### Exercise: comparing density of states near the Fermi level and maximum shift of a host atom across point defects in crystals that contain titanium

We start from a table of 15 point defects in crystals that contain titanium. The columns give the density of states near the Fermi level and maximum shift of a host atom, which were obtained from PBEsol calculations run in VASP 6.6.1.

| crystal | crystal structure | defect | DOS within 0.4 eV of the Fermi level (states/eV per atom) | max. shift of a host atom (Å) |
|---|---|---|---|---|
| ZrTi3Si8 | Amm2 | Si vacancy (next to 2 Si, 4 Ti and 2 Zr), cell of 35 atoms | 0.3 | 0.47 |
| TiPdSi2 | Pmn2_1 | Ti-on-Si antisite (next to 4 Pd, 4 Si and 3 Ti), cell of 32 atoms | 0.5 | 0.32 |
| TiSi | Cmmm | Si-on-Ti antisite, cell of 32 atoms | 0.6 | 0.21 |
| Hf2TiC3 | P-3m1 | N interstitial, cell of 25 atoms | 0.2 | 0.20 |
| TiNbAlC | P-6m2 | He interstitial, cell of 33 atoms | 0.4 | 0.19 |
| TiSb2 | I4/mcm | Sb-on-Ti antisite, cell of 24 atoms | 0.5 | 0.16 |
| Sr3TiNb2O9 | P-3m1 | Nb-on-Sr antisite (site 1 of 2), cell of 30 atoms | 0.3 | 0.11 |
| HfTiNb2N4 | Pmm2 | Ti vacancy, cell of 31 atoms | 0.4 | 0.10 |
| TiVO4 | P-42_1m | V-on-Ti antisite, cell of 24 atoms | 0.4 | 0.09 |
| TiTaC2 | R-3m | Ti vacancy, cell of 27 atoms | 0.2 | 0.08 |
| ZrTiSi2 | Pmc2_1 | Ti-on-Zr antisite, cell of 32 atoms | 0.4 | 0.08 |
| Ti2CN | P4/mmm | Ti vacancy (next to 4 C and 2 N), +1% biaxial strain in the (001) plane, cell of 31 atoms | 0.3 | 0.07 |
| HfTi2N3 | I4/mmm | N vacancy (next to 4 Hf and 2 Ti), cell of 29 atoms | 0.4 | 0.05 |
| HfTiC2 | P4/mmm | Ti-on-Hf antisite, cell of 32 atoms | 0.2 | 0.04 |
| ZrTi2 | P6/mmm | Ti-on-Zr antisite, cell of 36 atoms | 1.2 | 0.04 |

There is no obvious tendency linking density of states near the Fermi level and maximum shift of a host atom among these crystals. Splitting the table helps here. The 4 crystals that contain silicon average 0.27 Å in maximum shift of a host atom, while the rest average 0.10 Å.